**Table of mean nearest-neighbour distance and minimum direct gap for films with (100) faces**

This table collects calculated mean nearest-neighbour distance and minimum direct gap for 13 films with (100) faces. All values come from PBE calculations carried out in GPAW 26.7.0.

| crystal | crystal structure | film | mean nearest-neighbour distance (Å) | minimum direct gap (eV) |
|---|---|---|---|---|
| AlGaS3(100) | C2/m | 22.7 Å | 2.33 | 1.442 |
| PbSbBrO2(100) | I4mm | 5.9 Å | 2.36 | 1.377 |
| Al2SeS(100) | Pmn2_1 | 9.4 Å | 2.30 | 1.317 |
| Ge4Se5S3(100) | C2 | 10.2 Å | 2.31 | 1.315 |
| AlGa4As5(100) | I-4 | 18.2 Å | 2.50 | 0.976 |
| CdPb2As2(100) | Cmc2_1 | 4.5 Å | 2.74 | 0.969 |
| MgHg2Te2Se(100) | I-4m2 | 9.2 Å | 2.73 | 0.915 |
| AlGa2As3(100) | Imm2 | 6.1 Å | 2.48 | 0.848 |
| AlIn2Sb3(100) | I-4m2 | 9.2 Å | 2.77 | 0.796 |
| Sc2GeTe4(100) | I-4m2 | 8.9 Å | 2.81 | 0.687 |
| BaCdSbF(100) | P4/nmm | 4.6 Å | 2.70 | 0.684 |
| AlGa2Sb3(100) | I-4m2 | 8.8 Å | 2.68 | 0.642 |
| NaZnSb(100) | P4/nmm | 8.9 Å | 2.85 | 0.218 |

Crystals with a larger minimum direct gap tend to have a smaller mean nearest-neighbour distance, although the relation is not strict. One exception is CdPb2As2(100): its minimum direct gap of 0.969 eV is larger than the 0.642 eV of AlGa2Sb3(100), but its mean nearest-neighbour distance, 2.74 Å, is larger than that of AlGa2Sb3(100), 2.68 Å. Of the crystals listed, NaZnSb(100) has the largest mean nearest-neighbour distance, at 2.85 Å, and Al2SeS(100) the smallest, at 2.30 Å.